**Computed density and volume per atom for a set of crystals of two elements**

For 7 crystals of two elements, the density and volume per atom were calculated with r2SCAN, using the unnamed plane-wave code. The results are given in the table below.

```
crystal   structure  density (g/cm³)  volume per atom (Å³)
YFe3           R-3m            6.736                  15.8
Ge7Sn          P3m1            5.351                  24.3
LaAg2          Imma            8.063                  24.3
Cu3Ag    Cu3Au type            9.578                  12.9
TaSi2          Cmcm            8.801                  14.9
SnSb           Pmna            7.035                  28.4
SiN            Pnnm            2.803                  12.5
```

In this table, the volume per atom and the density show no clear relation to each other. To obtain the density in g/cm³, take the mean atomic mass in u, divide it by the volume per atom in Å³, and multiply the result by 1.6605. At the upper end of the volume per atom values is SnSb, with 28.4 Å³. At the lower end is SiN, with 12.5 Å³.